Calculated ionisation energy, band gap and electron affinity across films that contain phosphorus

Below are 9 films that contain phosphorus. For each one the table gives the ionisation energy, band gap and electron affinity, as calculated with LDA in SIESTA 5.4.2. The geometries come from an earlier relaxation with PBEsol.

```json
[
  {"crystal": "In2AsP(110)", "crystal structure": "I-42d", "film": "4.2 Å", "ionisation energy (eV)": 5.3, "band gap (eV)": 1.640, "electron affinity (eV)": 3.681},
  {"crystal": "Al3In2AsP4(11-20)", "crystal structure": "R3m", "film": "4.0 Å", "ionisation energy (eV)": 5.7, "band gap (eV)": 1.984, "electron affinity (eV)": 3.749},
  {"crystal": "Al3Ga2As3P2(010)", "crystal structure": "Cm", "film": "4.0 Å", "ionisation energy (eV)": 5.7, "band gap (eV)": 1.872, "electron affinity (eV)": 3.787},
  {"crystal": "GaInP2(11-20)", "crystal structure": "P3m1", "film": "8.0 Å", "ionisation energy (eV)": 5.5, "band gap (eV)": 1.616, "electron affinity (eV)": 3.848},
  {"crystal": "GaAlP2(11-20)", "crystal structure": "P3m1", "film": "11.5 Å", "ionisation energy (eV)": 5.6, "band gap (eV)": 1.415, "electron affinity (eV)": 4.147},
  {"crystal": "SiGeP2(010)", "crystal structure": "Cm", "film": "3.5 Å", "ionisation energy (eV)": 5.1, "band gap (eV)": 0.499, "electron affinity (eV)": 4.570},
  {"crystal": "Al6SbAsP4(010)", "crystal structure": "Cm", "film": "17.9 Å", "ionisation energy (eV)": 5.1, "band gap (eV)": 0.525, "electron affinity (eV)": 4.591},
  {"crystal": "In5As3P2(11-20)", "crystal structure": "R3m", "film": "6.4 Å", "ionisation energy (eV)": 5.2, "band gap (eV)": 0.454, "electron affinity (eV)": 4.722},
  {"crystal": "GaIn2AsP2(11-20)", "crystal structure": "P3m1", "film": "6.2 Å", "ionisation energy (eV)": 5.3, "band gap (eV)": 0.458, "electron affinity (eV)": 4.843}
]
```

The table spans band gap values from 0.454 eV for In5As3P2(11-20) up to 1.984 eV for Al3In2AsP4(11-20). There is a general tendency for the band gap to be smaller in crystals whose electron affinity is larger. Exceptions exist. Take Al3In2AsP4(11-20): its electron affinity, 3.749 eV, is larger than that of In2AsP(110), 3.681 eV. Yet its band gap, 1.984 eV, is larger than that of In2AsP(110), 1.640 eV.